## Band gaps of crystals that contain lanthanum

We calculated the band gaps of 8 crystals that contain lanthanum with LAK, using VASP, and list them in the table. The geometries were taken from an earlier relaxation with PBEsol, a method different from the one used here. The column with the mean atomic mass comes from the formula of each crystal, not from the calculations.

```
crystal                    band gap (eV)  mean atomic mass (u)
LaIr5 (P6/mmm)                     0.000                183.34
LaInRh2Sb (I4mm)                   0.000                116.26
LaMnGa2 (P4/mmm)                   0.000                 83.32
La2SnPbO6 (R-3)                    2.820                 69.97
LaTaO4 (P2/c)                      4.590                 63.98
La2ScAlN4 (R3m)                    0.646                 50.72
LaAlO3 (cubic perovskite)          4.179                 42.78
LaCo3B4O12 (R32)                   2.038                 27.55
```

Crystals with a larger band gap tend to have a lower mean atomic mass. Not every pair fits, however. Compared with LaCo3B4O12, LaTaO4 has the larger band gap, 4.590 eV against 2.038 eV, and still its mean atomic mass of 63.98 u is higher than the 27.55 u of LaCo3B4O12. La2SnPbO6 and La2ScAlN4 also go against the tendency. With 2.820 eV for La2SnPbO6 and 0.646 eV for La2ScAlN4, La2SnPbO6 has the larger band gap, and yet its mean atomic mass of 69.97 u is higher than that of La2ScAlN4 at 50.72 u. The 4 crystals that contain oxygen have a mean band gap of 3.407 eV, against 0.162 eV for the others.

Calculations like these cannot confirm that every one of these crystals is obtainable, and a number of them exist only on paper.